### Table of electronic permittivity and density for crystals that contain tantalum

This table contains calculated values of electronic permittivity and density for 6 crystals that contain tantalum. The calculations used PBEsol and were carried out in VASP 6.6.1.

| crystal | electronic relative permittivity | density (g/cm³) |
|---|---|---|
| RbK2TaO8 (I-4) | 2.77 | 4.226 |
| Ba3Ta2O8 (R-3m) | 3.78 | 6.649 |
| Ba3SrTa2O9 (P-3m1) | 4.46 | 7.205 |
| BaLi2Ta2O7 (I4/mmm) | 4.85 | 7.210 |
| Li2TaNbO6 (Fm-3m) | 5.74 | 5.257 |
| NaTa2AgO6 (Amm2) | 5.93 | 7.926 |

The data show a tendency for a higher electronic permittivity to go with a higher density. Li2TaNbO6 and Ba3SrTa2O9 deviate from this tendency. Li2TaNbO6 has the higher electronic permittivity of the two (5.74 against 4.46), yet its density is lower than that of Ba3SrTa2O9 (5.257 g/cm³ against 7.205 g/cm³).